Crystals that contain cadmium: extinction coefficient at 589 nm, extinction coefficient at 193 nm and elastic constant C13

The table lists the extinction coefficient at 589 nm, extinction coefficient at 193 nm and elastic constant C13 of 6 crystals that contain cadmium, all calculated with PBEsol in VASP 6.6.1.

| crystal | structure | extinction coefficient at 589 nm | extinction coefficient at 193 nm | C13 (GPa) |
|---|---|---|---|---|
| CsCd4AsN2 | P4/mmm | 1.32 | 1.65 | 16.6 |
| CdCu2SiTe4 | I-42m | 1.04 | 2.23 | 46.3 |
| CdSnP2 | P-4m2 | 0.80 | 2.50 | 52.3 |
| CdO | rock salt | 0.56 | 1.57 | 114.6 |
| CdHgS2 | P4/mmm | 0.42 | 1.76 | 63.1 |
| CdCN2 | R-3m | 0.00 | 1.19 | 81.8 |

The table shows a tendency for the elastic constant C13 to drop as the extinction coefficient at 589 nm rises. An exception appears between CdO (extinction coefficient at 589 nm 0.56, elastic constant C13 114.6 GPa) and CdHgS2 (extinction coefficient at 589 nm 0.42, elastic constant C13 63.1 GPa). The extinction coefficient at 589 nm is higher for CdO, but its elastic constant C13 is higher. At the top of the elastic constant C13 range stands CdO with 114.6 GPa. At the bottom stands CsCd4AsN2 with 16.6 GPa.